### Films with (100) faces: calculated density of states near the Fermi level and work function

The following table contains calculated values of the density of states near the Fermi level and work function for 14 films with (100) faces. The calculations were performed in CP2K with optB88-vdW. Prior to these calculations, all structures were relaxed with r2SCAN.

| crystal | crystal structure | film | DOS within 0.2 eV of the Fermi level (states/eV per atom) | work function (eV) |
|---|---|---|---|---|
| Ta8Pt(100) | I4/mmm | 4.8 Å | 1.14 | 3.958 |
| Nb2Mo3(100) | C2/m | 13.0 Å | 0.74 | 4.335 |
| SrCu2Sb2(100) | P4/nmm | 9.0 Å | 0.43 | 4.188 |
| Nb2C(100) | Pnma | 10.9 Å | 0.74 | 3.488 |
| W5Mo(100) | C2/m | 4.7 Å | 1.62 | 4.460 |
| NiSi(100) | Pmmn | 8.8 Å | 0.39 | 4.859 |
| SrPd2Ge2(100) | I4/mmm | 8.7 Å | 0.57 | 3.962 |
| Nb8Au(100) | I4/mmm | 14.5 Å | 1.13 | 4.027 |
| Sr2AlPd2(100) | Fdd2 | 10.2 Å | 0.70 | 2.997 |
| PtRu(100) | Pmn2_1 | 8.2 Å | 1.46 | 5.231 |
| WSiGe(100) | I4mm | 6.5 Å | 0.74 | 4.908 |
| TaWN2(100) | Imm2 | 8.7 Å | 0.34 | 4.776 |
| RuB2(100) | Pmmn | 7.1 Å | 0.31 | 5.115 |
| NbWSi2Ge2(100) | C2/m | 4.1 Å | 0.83 | 4.602 |

From these data, no systematic connection between work function and density of states near the Fermi level can be identified. For Ta8Pt(100) and SrPd2Ge2(100), the work function differs only slightly (3.958 eV against 3.962 eV), whereas the density of states near the Fermi level differs markedly (1.14 states/eV per atom against 0.57 states/eV per atom).